### Computed densities for crystals that contain bismuth

The following table holds densities of 11 crystals that contain bismuth, as computed with PBEsol in GPAW. We take the mean atomic mass from the formula, not from the calculations.

| crystal | mean atomic mass (u) | density (g/cm³) |
|---|---|---|
| Cs3Bi (Fm-3m) | 151.93 | 5.201 |
| GaInBiAs (Cm) | 117.11 | 6.537 |
| In2Ni6BiSb (Pmm2) | 91.25 | 9.753 |
| BiSb (wurtzite) | 165.37 | 6.857 |
| Al2BiP (R3m) | 73.48 | 4.749 |
| Ca6Bi3Br2Cl (P31m) | 88.56 | 4.137 |
| Al2In2BiP3 (Amm2) | 73.19 | 4.797 |
| LuPtBi (P4/nmm) | 193.01 | 12.731 |
| In4B4Bi5As3 (Pmm2) | 110.76 | 7.380 |
| In3Bi2Sb (P3m1) | 147.36 | 6.713 |
| TlBi2 (P6/mmm) | 207.45 | 11.316 |

For the density, LuPtBi leads the table with 12.731 g/cm³, and Ca6Bi3Br2Cl comes last with 4.137 g/cm³. The table shows the mean atomic mass mostly following the density: higher density, higher mean atomic mass. Compare In2Ni6BiSb with Cs3Bi: the density of In2Ni6BiSb is higher (9.753 g/cm³ against 5.201 g/cm³), and still its mean atomic mass is lower, at 91.25 u against 151.93 u. Cs3Bi has heavier atoms than In2Ni6BiSb and still comes out less dense. Its atoms take up 48.5 Å³ each, against 15.5 Å³ in In2Ni6BiSb. Since density is mean atomic mass over volume per atom, the extra room decides the comparison. One more counterexample comes from Al2In2BiP3 and Ca6Bi3Br2Cl. For density, we get 4.797 g/cm³ for Al2In2BiP3 and 4.137 g/cm³ for Ca6Bi3Br2Cl. For mean atomic mass, we get 73.19 u for Al2In2BiP3 and 88.56 u for Ca6Bi3Br2Cl. So Al2In2BiP3 has the higher density but the lower mean atomic mass. Ca6Bi3Br2Cl is the less dense of the two although its atoms are heavier. They take up more room, 35.5 Å³ per atom against 25.3 Å³ for Al2In2BiP3, and since density is the mean atomic mass over the volume per atom, that accounts for it.